Calculated formation energy, density and mean nearest-neighbour distance for crystals that contain zirconium

The table below lists the formation energy, density and mean nearest-neighbour distance of 9 crystals that contain zirconium, all calculated with PBEsol in VASP 6.6.1.

```
crystal	structure	formation energy (eV/atom)	density (g/cm³)	mean nearest-neighbour distance (Å)
ZrGeO4	I4_1/a	-2.69	6.06	1.840
ZrZnAl2N4	Pm	-1.16	4.63	1.924
ZrVMoN3	I4mm	-1.09	7.44	2.059
CaZr3Pb2O9	Amm2	-2.81	6.74	2.086
BaSc2ZrO6	Pmc2_1	-3.39	5.47	2.128
ZrV2W3Si3	Amm2	-0.37	10.36	2.507
K2ZrWS6	P4/mmm	-0.93	3.96	2.592
ZrZnCu2	Heusler	-0.24	8.19	2.654
MgZrAlRu	F-43m	-0.27	6.02	2.794
```

Compare the formation energy with the mean nearest-neighbour distance: where one is higher, the other is usually larger too. A counterexample is found in ZrZnAl2N4 and BaSc2ZrO6: -1.16 eV/atom against -3.39 eV/atom in formation energy, so ZrZnAl2N4 has the higher formation energy, but 1.924 Å against 2.128 Å in mean nearest-neighbour distance, so its mean nearest-neighbour distance is smaller. The mean nearest-neighbour distance is largest for MgZrAlRu, at 2.794 Å, and smallest for ZrGeO4, at 1.840 Å.